Each row of the table is one of 6 crystals of space group P-4m2, and the columns give its lattice parameter a and maximum zone-centre phonon frequency without LO shift. The numbers were calculated in VASP with PBEsol+D3(BJ).

```
crystal     a (Å)  max. phonon at Γ, no LO shift (cm⁻¹)
In3AuP2Te2   4.27                                309.93
In3AgP2Te2   4.26                                311.58
ZnBeS2       3.56                                582.73
InBP2        3.52                                650.34
AlBP2        3.44                                677.89
GaBP2        3.44                                686.59
```

Across the table, a larger lattice parameter a tends to go with a lower maximum zone-centre phonon frequency without LO shift. Of the crystals in the table, 3 contain boron. Their lattice parameter a averages 3.47 Å, while the other crystals average 4.03 Å.